The following table holds density of states near the Fermi level and work function of 13 films with (101) faces, as computed with r2SCAN+SOC in the unnamed code. The structures come from an earlier relaxation with r2SCAN, a different method from the one used here.

| crystal | crystal structure | film | DOS within 0.2 eV of the Fermi level (states/eV per atom) | work function (eV) |
|---|---|---|---|---|
| Al3CuRu2(101) | P4/mmm | 11.4 Å | 0.399 | 3.9 |
| TaMoN(101) | P4/nmm | 8.6 Å | 0.490 | 4.6 |
| Sc3AuRu2(101) | P4/mmm | 12.3 Å | 0.491 | 3.3 |
| Zr2TaGe2(101) | P4/mbm | 9.9 Å | 0.597 | 3.8 |
| WMo8(101) | I4/mmm | 8.9 Å | 0.814 | 3.8 |
| Nb8Ru(101) | I4/mmm | 9.2 Å | 0.968 | 3.7 |
| V4W3(101) | I4/mmm | 9.1 Å | 0.995 | 4.0 |
| Ti2Pd(101) | I4/mmm | 8.8 Å | 1.006 | 3.2 |
| Nb8Au(101) | I4/mmm | 6.4 Å | 1.039 | 3.7 |
| Th2Al(101) | I4/mcm | 9.0 Å | 1.101 | 3.2 |
| Zr2Rh(101) | I4/mcm | 8.4 Å | 1.152 | 3.7 |
| Th3Si2(101) | P4/mbm | 3.6 Å | 1.207 | 3.1 |
| Sc2Sb(101) | P4/nmm | 3.7 Å | 1.739 | 2.3 |

TaMoN(101) has the largest work function in the table, at 4.6 eV, and Sc2Sb(101) the smallest, at 2.3 eV. The table shows the work function mostly running against the density of states near the Fermi level: higher density of states near the Fermi level, smaller work function.

Compare V4W3(101) with Sc3AuRu2(101): the density of states near the Fermi level of V4W3(101) is higher (0.995 states/eV per atom against 0.491 states/eV per atom), and still its work function is larger, at 4.0 eV against 3.3 eV. TaMoN(101) and Sc3AuRu2(101) have nearly the same density of states near the Fermi level (0.490 states/eV per atom and 0.491 states/eV per atom), but their work function differs clearly: 4.6 eV against 3.3 eV.